Using AM05 as implemented in VASP, we computed the density and mean nearest-neighbour distance of 14 crystals that contain aluminium. The table below summarizes these values.

```
crystal	structure	density (g/cm³)	mean nearest-neighbour distance (Å)
ScAl2InN4	P4/mmm	5.42	2.1430
AlGaAg2S4	I-4	4.36	2.3322
Al2CoRu	P4/mmm	7.24	2.5032
AlAs	zinc blende	3.68	2.4629
ZrHfAl6	Cmcm	5.31	2.8120
MgAl	Pmma	2.26	2.9362
AlCu3	Fm-3m	7.52	2.4986
Al5SbAsP3	Pm	3.12	2.4079
Al2Cu	I4/mcm	4.51	2.5072
Al3Co	Cu3Au type	4.36	2.6597
Al10Sb3As2P5	Pm	3.33	2.4291
SrAl2GaAs	P3m1	4.13	2.6495
Sc3Al3Ga2Ru	P-62m	4.87	2.6438
Sc2AlInN4	Cmmm	5.51	2.1642
```

Among these crystals, MgAl has the largest mean nearest-neighbour distance at 2.9362 Å, while ScAl2InN4 has the smallest at 2.1430 Å. No clear connection between the density and the mean nearest-neighbour distance emerges from these values.